## Crystals of four elements: minimum direct gap and effective hole mass

We calculated the minimum direct gap and effective hole mass for 10 crystals of four elements, using PBE in SIESTA, and collected the results in the table that follows. The geometries used here come from an earlier relaxation with PBEsol. The mean atomic mass isn't a result of the calculations. It follows directly from the formula.

| crystal | minimum direct gap (eV) | hole mass (mₑ) | mean atomic mass (u) |
|---|---|---|---|
| ZrHfTi2O8 (I-4m2) | 3.485 | 3.323 | 41 |
| MgZnGa4O8 (F-43m) | 3.087 | 2.352 | 35 |
| Hf2NbAlO8 (Cmm2) | 2.471 | 1.922 | 50 |
| CaZr2PbO6 (Pmm2) | 3.618 | 1.162 | 53 |
| ScCdSbS4 (I-4) | 1.365 | 0.927 | 58 |
| BaZr2PbO6 (Pm) | 3.466 | 0.699 | 62 |
| Y2ScGaN4 (R3m) | 1.361 | 0.594 | 44 |
| Sc4GaInN6 (C2/m) | 1.566 | 0.551 | 37 |
| MgCdSeS (R3m) | 1.873 | 0.415 | 62 |
| BaCdAsF (P4/nmm) | 1.099 | 0.372 | 86 |

There is a tendency here: where the effective hole mass is larger, the minimum direct gap is usually larger too. An exception is MgZnGa4O8: its effective hole mass is larger than that of CaZr2PbO6 (2.352 mₑ against 1.162 mₑ), yet its minimum direct gap is smaller (3.087 eV against 3.618 eV). The mean minimum direct gap is 3.225 eV for the 5 crystals that contain oxygen and 1.453 eV for all the rest. Calculations like these can't show whether every one of these crystals can be made, and some are known only on paper.